This table gives calculated values of the mean nearest-neighbour distance, formation energy and density for 11 crystals that contain tin, obtained with PBE in VASP. The mean atomic mass follows from the formula of each crystal and therefore does not depend on the calculations.

| crystal | structure | mean nearest-neighbour distance (Å) | mean atomic mass (u) | formation energy (eV/atom) | density (g/cm³) |
|---|---|---|---|---|---|
| GeSnO4 | Cmmm | 1.9515 | 42.6 | -1.5822 | 6.334 |
| GeSnO4 | I4_1/a | 1.8531 | 42.6 | -1.5168 | 6.533 |
| BaSr2Sn3O9 | P4/mmm | 2.2322 | 54.2 | -2.1738 | 6.352 |
| Sn2SeS3 | R-3m | 2.6264 | 68.8 | -0.3679 | 4.516 |
| Zn3Hg3Sn2S8 | P3m1 | 2.4909 | 80.7 | -0.3421 | 5.213 |
| Ni3Sn3Sb | Cm | 2.6111 | 93.4 | -0.2190 | 8.406 |
| MgAg4Sn | F-43m | 2.9310 | 95.7 | -0.0462 | 7.878 |
| MgCu2SnTe4 | I-4 | 2.6590 | 97.6 | -0.3124 | 5.258 |
| InCuAg5Sn | Pmm2 | 2.9167 | 104.6 | -0.0009 | 9.409 |
| BaCoSnTe4 | I-4 | 2.7799 | 117.9 | -0.4317 | 5.417 |
| Au3Pd3Sn2 | Pm | 2.7631 | 143.4 | -0.2774 | 13.242 |

The mean nearest-neighbour distance ranges from 1.8531 Å for GeSnO4 (I4_1/a) to 2.9310 Å for MgAg4Sn. In most of the table, where the mean nearest-neighbour distance is larger, the mean atomic mass is higher as well. Compare MgAg4Sn (mean nearest-neighbour distance 2.9310 Å, mean atomic mass 95.7 u) with Au3Pd3Sn2 (mean nearest-neighbour distance 2.7631 Å, mean atomic mass 143.4 u). The mean nearest-neighbour distance is larger for MgAg4Sn, but the mean atomic mass is lower, contrary to the tendency.